Calculated maximum zone-centre phonon frequency without LO shift and Debye temperature for crystals that contain scandium

Using UPET with PET-OMAD-S, the maximum zone-centre phonon frequency without LO shift and Debye temperature were calculated for 12 crystals that contain scandium. The table shows the results. The mean atomic mass is not a result of the calculations. It follows directly from the formula.

| crystal | mean atomic mass (u) | max. phonon at Γ, no LO shift (cm⁻¹) | elastic Debye temperature (K) |
|---|---|---|---|
| ScNbO4 (P2/c) | 33.64 | 794.3 | 524 |
| ScPdSb (half-Heusler) | 91.05 | 215.3 | 298 |
| ScAsO4 (I4_1/amd) | 30.65 | 877.0 | 588 |
| ScAl2In2N5 (I-4m2) | 39.86 | 709.3 | 506 |
| ScInN2 (Pmc2_1) | 46.95 | 597.3 | 387 |
| ScAlN2 (P-4m2) | 24.99 | 658.0 | 618 |
| ScZn (CsCl type) | 55.17 | 201.9 | 360 |
| RbScSe2 (R-3m) | 72.09 | 269.8 | 261 |
| Sc5GaN6 (P-6m2) | 31.55 | 675.7 | 605 |
| ScBi (rock salt) | 126.97 | 194.1 | 232 |
| ScAg (CsCl type) | 76.41 | 171.1 | 275 |
| Sc3BiN4 (C2/m) | 49.98 | 594.8 | 584 |

ScAsO4 has the highest maximum zone-centre phonon frequency without LO shift in the table, 877.0 cm⁻¹, and ScAg the lowest, 171.1 cm⁻¹. A higher maximum zone-centre phonon frequency without LO shift mostly goes with a lower mean atomic mass in this table. The tendency does not hold for ScNbO4 and ScAlN2: ScNbO4 has the higher maximum zone-centre phonon frequency without LO shift, 794.3 cm⁻¹ against 658.0 cm⁻¹, but a higher mean atomic mass, 33.64 u against 24.99 u. Grouping the crystals helps here: the 5 that contain nitrogen have a mean maximum zone-centre phonon frequency without LO shift of 647.0 cm⁻¹, the rest a mean of 389.1 cm⁻¹.